# Net spin moments per atom of crystals that contain iron

Below are the net spin moments per atom of 8 crystals that contain iron. The calculations used r2SCAN as implemented in VASP. These calculations start from structures relaxed with PBEsol. The mean atomic mass is not a calculated result. It follows directly from the formula.

```
crystal,structure,net moment per atom (μB),mean atomic mass (u)
BeFeCo2,Heusler,1.234,46
MnFe7Ni5Ir,P4mm,1.835,67
FeCo2Pd3,Cm,1.331,82
MnFeSi,P6_3/mmc,1.399,46
FeB,Cmcm,0.877,33
FeO,rock salt,2.000,36
Fe5Co2NiPt2,P2/m,1.969,85
FeCu2SnS4,Fmm2,0.000,54
```

FeO has the largest net spin moment per atom in the table, 2.000 μB, and FeCu2SnS4 has the smallest net spin moment per atom, 0.000 μB. Knowing the mean atomic mass of a crystal in this table tells little about its net spin moment per atom.